The table below has 12 crystals of two elements in it. The columns are elastic constant C44, maximum zone-centre phonon frequency without LO shift and longitudinal speed of sound. None of it is measured. It all comes from PET-OMAD-S runs in UPET.

| crystal | structure | C44 (GPa) | max. phonon at Γ, no LO shift (cm⁻¹) | longitudinal speed of sound (km/s) |
|---|---|---|---|---|
| TiC | zinc blende | 65.57 | 570 | 7.7 |
| VN | rock salt | 116.57 | 403 | 9.1 |
| NiCu | R-3m | 59.58 | 291 | 5.6 |
| NbZn3 | Cu3Au type | 85.65 | 247 | 5.3 |
| Sc2Ir | I4/mcm | 22.88 | 237 | 4.3 |
| Mg2Sn | antifluorite | 25.12 | 211 | 4.5 |
| YSe | rock salt | 4.93 | 208 | 4.2 |
| NaZn2 | P6/mmm | 16.03 | 194 | 3.5 |
| Ta2Mo | CdI2 type | 75.81 | 194 | 4.3 |
| Hf3Pd5 | P4/mmm | 55.72 | 184 | 4.1 |
| PbCl2 | fluorite | 7.32 | 172 | 3.2 |
| AgAu | P4/mmm | 44.50 | 158 | 3.5 |

Which crystal has the highest maximum zone-centre phonon frequency without LO shift? That's TiC, at 570 cm⁻¹. The lowest belongs to AgAu, at 158 cm⁻¹. Now compare the longitudinal speed of sound with the maximum zone-centre phonon frequency without LO shift. A higher longitudinal speed of sound mostly comes with a higher maximum zone-centre phonon frequency without LO shift. The trend isn't perfect. Compare Ta2Mo with YSe. Longitudinal speed of sound: 4.3 km/s and 4.2 km/s. Maximum zone-centre phonon frequency without LO shift: 194 cm⁻¹ and 208 cm⁻¹. So Ta2Mo has the higher longitudinal speed of sound, but its maximum zone-centre phonon frequency without LO shift is lower.